The table below gives shear modulus, bulk modulus, maximum zone-centre phonon frequency without LO shift and lattice parameter c for 9 crystals of space group R3c that contain oxygen. All values were obtained from rigid-ion Morse calculations carried out in LAMMPS.

```
crystal	shear modulus (GPa)	bulk modulus (GPa)	max. phonon at Γ, no LO shift (cm⁻¹)	c (Å)
MnSnO3	90	166.4	799.07	14.1805
ZrMnO3	93	176.6	872.45	14.5007
ZrZnO3	99	180.2	865.99	14.4460
NiSnO3	100	187.1	796.82	14.1956
ZnSiO3	75	189.6	935.53	12.9178
MgTiO3	104	194.8	822.01	13.6343
MgSiO3	93	208.3	950.06	12.7224
ScAlO3	106	211.5	826.56	13.6192
CrFeO3	114	233.4	852.00	13.5130
```

Among these crystals, ZrMnO3 has the largest lattice parameter c, 14.5007 Å, and MgSiO3 the smallest, 12.7224 Å. In general, the bulk modulus is lower where the lattice parameter c is larger, with some exceptions. An example that departs from the trend is ZrZnO3. Its lattice parameter c of 14.4460 Å lies above the 14.1805 Å of MnSnO3, yet its bulk modulus is higher: 180.2 GPa against 166.4 GPa.